### Calculated effective electron mass, formation energy and band gap for crystals of space group Pm

Below are effective electron mass, formation energy and band gap of 14 crystals of space group Pm. None of the values is measured. They were computed in VASP 6.6.1 with PBEsol. Mean atomic mass is derived from the formula. It is not an output of the calculations.

\begin{tabular}{lrrrr}
\hline
crystal & electron mass (mₑ) & mean atomic mass (u) & formation energy (eV/atom) & band gap (eV) \\
\hline
Mg2Ge3Sn3O8 & 0.429 & 46.91 & -1.5670 & 0.820 \\
Al10Sb3As2P5 & 0.278 & 46.99 & -0.3525 & 0.556 \\
K2La2SiC3O12 & 1.010 & 30.61 & -2.2887 & 3.290 \\
Ba2SeSO6 & 0.892 & 48.17 & -2.1595 & 3.690 \\
Al2GaInSe2S4 & 0.324 & 52.47 & -0.7297 & 0.717 \\
MgZn2GaInO6 & 0.196 & 39.60 & -1.8140 & 0.890 \\
Ba4ClF7 & 0.493 & 59.81 & -3.6789 & 6.051 \\
La4HN3F2 & 1.073 & 63.67 & -2.0693 & 1.338 \\
SiC3N4 & 0.751 & 15.02 & 0.1177 & 1.305 \\
GaInSeS & 0.301 & 73.89 & -0.4996 & 0.774 \\
Al4Ga3InAs2P6 & 0.301 & 47.98 & -0.4263 & 1.130 \\
Mg8TeSeS6 & 0.233 & 37.09 & -1.3053 & 1.941 \\
Hf2SiGeO8 & 0.474 & 48.81 & -2.8643 & 2.564 \\
SiSn5N8 & 0.157 & 52.41 & 0.0106 & 0.495 \\
\hline
\end{tabular}

The effective electron mass and the band gap tend to rise together. Crystals with a larger effective electron mass mostly have a larger band gap. The trend fails for Mg2Ge3Sn3O8 and Mg8TeSeS6. By effective electron mass, Mg2Ge3Sn3O8 is ahead: 0.429 mₑ against 0.233 mₑ. By band gap, the result is smaller for Mg2Ge3Sn3O8: 0.820 eV against 1.941 eV.